The table lists 10 crystals that contain aluminium with their formation energy and mean nearest-neighbour distance. All values were calculated with r2SCAN in VASP. Bear in mind that some of these crystals exist only on paper. Calculations of this kind cannot show which ones can be made.

```
crystal	structure	formation energy (eV/atom)	mean nearest-neighbour distance (Å)
AlGa4P4N	Cm	-0.52	2.19
AlGaIn2Te3Se	Immm	-0.32	2.87
NaAlSiO4	P6_3	-2.99	1.75
AlGa2BP2N2	Pm	-0.48	1.86
AlGa2As3	Cmc2_1	-0.50	2.45
Ti4AlSiC2	P-6m2	-0.86	2.28
Al4SeC2S	I-4	-0.68	2.08
AlCuIr	Imma	-0.29	2.46
Al8P3N5	P3m1	-1.01	2.00
TiAl2PbO6	R32	-2.63	1.92
```

Crystals with a higher formation energy tend to have a larger mean nearest-neighbour distance as well. The rule is not strict. Compare AlGa2BP2N2 and Ti4AlSiC2. AlGa2BP2N2 has the higher formation energy, -0.48 eV/atom against -0.86 eV/atom. But its mean nearest-neighbour distance, 1.86 Å, is smaller than the 2.28 Å of Ti4AlSiC2. The largest mean nearest-neighbour distance belongs to AlGaIn2Te3Se, with 2.87 Å. The smallest mean nearest-neighbour distance belongs to NaAlSiO4, with 1.75 Å.